The table lists the Debye temperature, elastic constant C44 and Poisson's ratio of 11 crystals of two elements. All values were calculated with PET-OMat-S in UPET.

```
crystal,elastic Debye temperature (K),C44 (GPa),Poisson's ratio
Co3Ni2 (P-3m1),471.45,71.2,0.2704
VCr (CsCl type),354.50,19.6,0.4073
CaGa2 (cubic Laves),331.87,37.6,0.1595
Hf3Ga2 (P4/mbm),294.90,98.1,0.2711
TiAl2 (fluorite),287.88,21.1,0.4048
ZnSe (wurtzite),265.92,22.9,0.2933
AlAg (NiAs type),265.21,30.1,0.3565
CuAg (P3m1),241.86,26.5,0.3734
HgS (P6_3mc),169.84,14.3,0.3442
PbTe (rock salt),151.93,9.6,0.2955
PtSn2 (fluorite),81.36,1.2,0.4745
```

In most cases, a higher Poisson's ratio comes with a lower elastic constant C44. TiAl2 and PbTe go against this trend. TiAl2 has the higher Poisson's ratio of the two, 0.4048 against 0.2955. Yet its elastic constant C44 is higher: 21.1 GPa against 9.6 GPa.

Hf3Ga2 likewise goes against the tendency when set beside CaGa2. Its Poisson's ratio of 0.2711 exceeds the 0.1595 of CaGa2. However, the elastic constant C44 of Hf3Ga2 is higher: 98.1 GPa, against 37.6 GPa for CaGa2. The lowest Poisson's ratio belongs to CaGa2 (0.1595). The highest belongs to PtSn2 (0.4745).